Films with (001) faces: surface energy and mean nearest-neighbour distance

The table below holds surface energy and mean nearest-neighbour distance for 13 films with (001) faces. All values were calculated with MACE-MPA-0 using MACE 0.3.16.

```
crystal	crystal structure	film	surface energy (J/m²)	mean nearest-neighbour distance (Å)
PtIrSi2(001)	P2_1/m	18.3 Å	1.65	2.42
YInN2(001)	I4_1/amd	9.4 Å	0.93	2.32
Zr2TiN3(001)	Immm	18.9 Å	2.30	2.19
MgTa2O6(001)	P4_2/mnm	13.8 Å	1.80	1.94
GeO2(001)	P4_12_12	11.0 Å	1.34	1.74
Y2O3(001)	P-42_1c	11.7 Å	1.29	2.13
TaNO(001)	P2_1/c	10.1 Å	1.40	1.98
Tc(001)	fcc	3.9 Å	2.67	2.54
HfC(001)	rock salt	4.7 Å	1.99	2.21
Al3Ag(001)	C2/m	9.9 Å	0.71	2.72
Nb3Mo4(001)	C2/m	21.3 Å	2.82	2.74
PtSn4(001)	Ccce	9.8 Å	0.53	2.72
W2Si3Ge(001)	Imma	4.0 Å	1.89	2.49
```

Of all entries, Nb3Mo4(001) has the largest mean nearest-neighbour distance and GeO2(001) the smallest (2.74 Å and 1.74 Å). No clear relation between mean nearest-neighbour distance and surface energy in this table. Similar mean nearest-neighbour distance, different surface energy: Nb3Mo4(001) (2.74 Å, 2.82 J/m²) and PtSn4(001) (2.72 Å, 0.53 J/m²).